**Calculated electronic permittivity, birefringence and minimum direct gap for crystals that contain oxygen**

For 10 crystals that contain oxygen, the electronic permittivity, birefringence and minimum direct gap were calculated with PBE using VASP, and the results are given below.

```
crystal,electronic relative permittivity,"birefringence, extraordinary less ordinary index",minimum direct gap (eV)
YAlO3 (R32),3.9,-0.0788,4.2
InBO3 (R-3c),3.7,-0.1398,3.0
LuBO3 (R-3c),3.4,-0.0921,5.3
Li2TiMoO6 (R3),5.8,-0.1240,2.8
MgAl2O4 (R3m),3.1,-0.0073,4.4
HfTiO4 (I4_1md),6.1,0.1798,2.4
ZrTiO4 (I4_1/amd),5.2,0.1734,3.4
Li2TaNbO6 (P4/mmm),5.7,-0.0021,2.1
Ba2ScNbO6 (Fm-3m),5.2,0.0000,2.7
GeO2 (R32),2.5,0.0443,3.1
```

- A higher electronic permittivity generally went together with a smaller minimum direct gap.
- YAlO3 was an exception when compared with GeO2. Its electronic permittivity was higher, 3.9 against 2.5, and yet its minimum direct gap was larger, 4.2 eV against 3.1 eV.
- Of all entries, the minimum direct gap of LuBO3 was largest (5.3 eV), and that of Li2TaNbO6 was smallest (2.1 eV).

Calculations of this kind did not show whether all of these crystals can be made, and some exist only on paper.